# Computed gap between filled and empty levels and maximum atomic spin moment of point defects in crystals that contain magnesium

The table below lists the gap between filled and empty levels and maximum atomic spin moment of 11 point defects in crystals that contain magnesium, all calculated with HSE06 in VASP 6.6.1. Before these calculations, all structures were relaxed with r2SCAN.

\begin{tabular}{lrrrr}
\hline
crystal & crystal structure & defect & gap between filled and empty levels (eV) & max. spin moment of an atom (μB) \\
\hline
Mg2AlIN2 & I-4m2 & Co-doped, cell of 30 atoms & 2.504 & 2.575 \\
Mg6NiO8 & Fm-3m & Li interstitial, cell of 61 atoms & 2.176 & 0.871 \\
MgMnO2 & C2/m & Cr-doped, cell of 32 atoms & 1.654 & 4.533 \\
Mg2InSbN4 & Pmn2\_1 & Au-doped, cell of 32 atoms & 0.984 & 0.313 \\
MgCd2Se3 & Cmc2\_1 & Sb-doped, cell of 24 atoms & 0.811 & 0.352 \\
MgCdSe2 & P3m1 & Sb-doped, cell of 36 atoms & 0.468 & 0.271 \\
MgO2 & Pa-3 & Li-doped, cell of 48 atoms & 0.291 & 0.092 \\
MgGeP2 & I-42d & 10\% Ag & 0.228 & 0.137 \\
Mg3Al2O6 & R3m & Al vacancy (6-fold site), cell of 43 atoms & 0.000 & 0.457 \\
Mg2SiO4 & P-3m1 & 25\% In & 0.000 & 0.290 \\
La2MgGeO6 & R-3 & Al-doped, cell of 40 atoms & 0.000 & 0.074 \\
\hline
\end{tabular}

Crystals with a larger maximum atomic spin moment tend to have a larger gap between filled and empty levels as well, although the trend is not without exceptions. One departure concerns the Al vacancy in Mg3Al2O6 and Sb-doped MgCdSe2. The maximum atomic spin moment is 0.457 μB for the Al vacancy in Mg3Al2O6 and 0.271 μB for Sb-doped MgCdSe2, while the gap between filled and empty levels is 0.000 eV and 0.468 eV respectively, so the gap between filled and empty levels of the Al vacancy in Mg3Al2O6 is smaller despite the larger maximum atomic spin moment. Likewise, Mg2SiO4 with 25% In has a larger maximum atomic spin moment than Li-doped MgO2 (0.290 μB and 0.092 μB, respectively), but a smaller gap between filled and empty levels (0.000 eV and 0.291 eV). The maximum atomic spin moments range from 0.074 μB for Al-doped La2MgGeO6 to 4.533 μB for Cr-doped MgMnO2.